We calculated the density and volume per atom of 7 crystals of space group F-43m with PBEsol, using the unnamed code. The table collects the results. The mean atomic mass is read off the formula. It is not an output of the calculations.

| crystal | density (g/cm³) | mean atomic mass (u) | volume per atom (Å³) |
|---|---|---|---|
| SiGeO4 | 2.410 | 27.45 | 18.912 |
| SnSiO4 | 2.608 | 35.13 | 22.370 |
| ReTeS | 9.117 | 115.29 | 20.999 |
| TiAlCoRu | 7.622 | 58.71 | 12.791 |
| SiPbO4 | 3.420 | 49.88 | 24.216 |
| LiYbRhSb | 9.537 | 101.17 | 17.615 |
| LiLuRhSb | 9.909 | 101.64 | 17.034 |

Crystals with a higher density mostly have a higher mean atomic mass too. LiYbRhSb and ReTeS go against this. LiYbRhSb has the higher density, 9.537 g/cm³ to 9.117 g/cm³, while its mean atomic mass of 101.17 u is lower than the 115.29 u of ReTeS. Volume per atom: 20.999 Å³ for ReTeS, 17.615 Å³ for LiYbRhSb. Density is mean atomic mass over this volume, so although the atoms of ReTeS are heavier, the larger volume makes it the less dense of the two. The density ranges from 2.410 g/cm³ for SiGeO4 up to 9.909 g/cm³ for LiLuRhSb.